The table below lists the surface energy and mean nearest-neighbour distance of 9 films with (110) faces, all calculated with SevenNet-l3i5 in SevenNet 0.13.0.

| crystal | crystal structure | film | surface energy (J/m²) | mean nearest-neighbour distance (Å) |
|---|---|---|---|---|
| Li2GeO3(110) | Cmc2_1 | 9.5 Å | 0.87 | 1.80 |
| HfO2(110) | P2_1/c | 7.2 Å | 1.26 | 2.02 |
| TaMoN(110) | P4/nmm | 6.5 Å | 2.28 | 2.11 |
| TiC(110) | zinc blende | 11.7 Å | 1.75 | 2.01 |
| BAs(110) | zinc blende | 21.9 Å | 1.01 | 2.07 |
| InSb(110) | zinc blende | 13.8 Å | 0.28 | 2.86 |
| Ru(110) | fcc | 8.0 Å | 2.99 | 2.65 |
| MnCo2Si(110) | Heusler | 3.9 Å | 1.92 | 2.40 |
| PbO2(110) | rutile | 3.5 Å | 0.91 | 2.19 |

Looking at mean nearest-neighbour distance alone, InSb(110) leads with 2.86 Å, and Li2GeO3(110) trails with 1.80 Å. Knowing the surface energy of a crystal here says little about its mean nearest-neighbour distance.